### Crystals of three elements: density, transverse speed of sound and longitudinal speed of sound

For 10 crystals of three elements I computed the density, transverse speed of sound and longitudinal speed of sound with PET-OMat-S in UPET, and the results are collected in the table below. The mean atomic mass column comes straight from the chemical formula rather than from the calculations.

| crystal | density (g/cm³) | transverse speed of sound (km/s) | mean atomic mass (u) | longitudinal speed of sound (km/s) |
|---|---|---|---|---|
| Co4Si3Ge (Pm) | 6.724 | 3.549 | 49.1 | 6.545 |
| NiPt3As8 (R-3) | 9.559 | 2.694 | 103.6 | 4.837 |
| Ge3Sn3N8 (P-6) | 5.552 | 3.030 | 49.0 | 5.399 |
| YSc4N5 (I4/m) | 4.611 | 5.532 | 33.9 | 8.976 |
| LuY2Cd3 (P-3m1) | 7.387 | 1.917 | 115.0 | 3.537 |
| BaNbO3 (cubic perovskite) | 6.455 | 3.608 | 55.6 | 6.493 |
| NaLi6Sc (R-3m) | 1.027 | 2.001 | 13.7 | 4.503 |
| CaGa2H2 (P-3m1) | 4.173 | 2.739 | 36.3 | 4.611 |
| Ni2PdPt (R-3m) | 13.008 | 2.507 | 104.7 | 4.851 |
| CoPdSi2 (Pmc2_1) | 6.922 | 3.385 | 55.4 | 6.269 |

The longitudinal speed of sound spans from 3.537 km/s for LuY2Cd3 up to 8.976 km/s for YSc4N5. There is a general tendency for the transverse speed of sound to be higher where the longitudinal speed of sound is higher, with some exceptions. One pair that goes against the trend is Ni2PdPt and CaGa2H2. The longitudinal speed of sound is 4.851 km/s for Ni2PdPt and 4.611 km/s for CaGa2H2, while the transverse speed of sound is 2.507 km/s and 2.739 km/s, so the transverse speed of sound of Ni2PdPt is lower despite its higher longitudinal speed of sound.